The table lists the band gaps of 17 crystals that contain oxygen, calculated with B3PW91 in VASP 6.6.1. The crystal structures had been relaxed beforehand with r2SCAN. Unlike the other columns, the mean atomic mass comes from the formula alone.

```
crystal             mean atomic mass (u)  band gap (eV)
BiSbSeO2 (Cmmm)                       88           1.00
CuAgBi2O4 (P-6m2)                     82           1.96
La4TeSO4 (Cmmm)                       78           3.70
LaTaO4 (Cmc2_1)                       64           5.20
Sr2PbO4 (I4/mmm)                      64           2.85
Ta2ZnO6 (P4_2/mnm)                    58           4.71
ZnInNO (Pmc2_1)                       53           1.63
ZnGaNO (Pmc2_1)                       41           2.93
Sc2CuAgO4 (P-6m2)                     41           3.51
LiInO2 (I4_1/amd)                     38           3.65
Sr2SiO4 (I4/mmm)                      38           6.10
Ga2O3 (C2/m)                          37           4.41
LiGaO2 (I4_1/amd)                     27           5.44
Ti2SiGeO8 (I-4m2)                     27           4.61
Ca2SiO4 (I4/mmm)                      25           6.42
LiScO2 (I4_1/amd)                     21           5.96
LiAlO2 (I4_1/amd)                     16           8.42
```

The band gap and the mean atomic mass broadly run in opposite directions: crystals with a larger band gap generally have a lower mean atomic mass. LaTaO4 and LiInO2 run against this: LaTaO4 has the larger band gap (5.20 eV against 3.65 eV), yet its mean atomic mass is higher, 64 u against 38 u.

La4TeSO4 relative to ZnInNO is a further case. Its band gap is larger (3.70 eV and 1.63 eV respectively), whereas its mean atomic mass is higher (78 u and 53 u respectively). The mean band gap is 5.87 eV over the 4 crystals that contain lithium and 3.77 eV over the remainder. La4TeSO4 (3.70 eV) and LiInO2 (3.65 eV) differ little in band gap. Their mean atomic mass, however, is 78 u and 38 u respectively. The band gap of LiAlO2 is the largest in the table, at 8.42 eV, and that of BiSbSeO2 the smallest, at 1.00 eV. Whether each of these crystals can actually be made is not settled by such calculations. Some are known only on paper.